**Results for point defects in crystals that contain gallium: calculated outward shift of the neighbours, defect formation energy and maximum shift of a host atom**

For each of 11 point defects in crystals that contain gallium, the outward shift of the neighbours, defect formation energy and maximum shift of a host atom given in the table were obtained from PBEsol calculations carried out with GPAW 26.7.0.

| crystal | crystal structure | defect | mean outward shift of neighbours (Å) | defect formation energy (eV) | max. shift of a host atom (Å) |
|---|---|---|---|---|---|
| GaAl3As4 | R3m | As vacancy (site 2 of 4), −2% biaxial strain in the (0001) plane, cell of 31 atoms | −0.248 | 3.48 | 0.417 |
| AlGaInAs3 | Imm2 | Ga vacancy, cell of 29 atoms | −0.289 | 3.45 | 0.372 |
| Ga3In2As5 | Imm2 | In vacancy, cell of 29 atoms | −0.419 | 2.99 | 0.498 |
| AlGa2As3 | Cmc2_1 | Al-on-As antisite (next to 1 Al and 3 Ga), cell of 24 atoms | 0.043 | 2.64 | 0.138 |
| Ga2Se3 | Cc | Se vacancy (site 3 of 3), cell of 29 atoms | −0.113 | 2.58 | 0.697 |
| TiAlGa | I4_1md | Al vacancy (next to 2 Al, 4 Ga and 6 Ti), cell of 23 atoms | −0.041 | 1.96 | 0.098 |
| Ga13C2 | R-3m | Ga vacancy (next to 6 Ga), cell of 29 atoms | −0.295 | 1.82 | 0.727 |
| Al3Ga5As8 | Cm | As-on-Ga antisite (site 1 of 5), cell of 32 atoms | 0.105 | 1.81 | 0.131 |
| KGa3 | I-4m2 | K vacancy (16-fold site), cell of 23 atoms | −0.075 | 0.88 | 0.333 |
| LuGa3 | Cu3Au type | Ga-on-Lu antisite, cell of 32 atoms | −0.048 | 0.74 | 0.048 |
| Al2Ga | C2/c | Al-on-Ga antisite, cell of 36 atoms | −0.010 | −0.08 | 0.021 |

The maximum shift of a host atom ranges from 0.021 Å for the Al-on-Ga antisite in Al2Ga to 0.727 Å for the Ga vacancy in Ga13C2. On the whole, a larger maximum shift of a host atom is accompanied by a smaller outward shift of the neighbours. An exception is the Al-on-As antisite in AlGa2As3. Its maximum shift of a host atom (0.138 Å) is larger than that of the Ga-on-Lu antisite in LuGa3 (0.048 Å), yet its outward shift of the neighbours, 0.043 Å, is larger than the −0.048 Å of the Ga-on-Lu antisite in LuGa3. The mean maximum shift of a host atom is 0.196 Å for the 6 entries that contain aluminium and 0.461 Å for all other entries. The defects are neutral, and their energies refer to atoms exchanged with the pure elements.